### Crystals that contain oxygen and their band gap, mean nearest-neighbour distance and density

The table lists the band gap, mean nearest-neighbour distance and density of 12 crystals that contain oxygen, as calculated with optB86b-vdW in VASP 6.6.1.

\begin{tabular}{lrrrr}
\hline
crystal & structure & band gap (eV) & mean nearest-neighbour distance (Å) & density (g/cm³) \\
\hline
Sr3SnO & Pm-3m & 0.0 & 2.77 & 4.907 \\
Cd2SO & P3m1 & 0.0 & 2.30 & 5.465 \\
Ge4TeSeO2 & Pm & 0.0 & 2.26 & 5.229 \\
BaSnO3 & cubic perovskite & 0.7 & 2.25 & 7.081 \\
KNbO3 & R3m & 2.0 & 2.10 & 4.497 \\
CoPtSeO & R3m & 0.0 & 2.07 & 10.410 \\
HfO2 & P4\_2/nmc & 4.6 & 2.06 & 10.603 \\
SnO2 & P4\_2/nmc & 0.9 & 2.05 & 7.251 \\
Zn2CdO3 & Imm2 & 0.2 & 2.02 & 6.012 \\
NaNbO3 & R-3 & 4.1 & 1.99 & 4.245 \\
YVO4 & I4\_1/a & 2.7 & 1.84 & 4.771 \\
SiGeN2O & Cc & 3.5 & 1.71 & 3.696 \\
\hline
\end{tabular}

The largest mean nearest-neighbour distance in the table is found for Sr3SnO (2.77 Å), the smallest for SiGeN2O (1.71 Å). As a rule, crystals whose band gap is larger have a smaller mean nearest-neighbour distance.

One departure is seen for KNbO3, whose band gap of 2.0 eV is larger than the 0.2 eV of Zn2CdO3, while its mean nearest-neighbour distance of 2.10 Å is larger than the 2.02 Å of Zn2CdO3. A further exception is formed by HfO2 and YVO4: HfO2 has the larger band gap of the two (4.6 eV against 2.7 eV), yet its mean nearest-neighbour distance is larger than that of YVO4 (2.06 Å against 1.84 Å).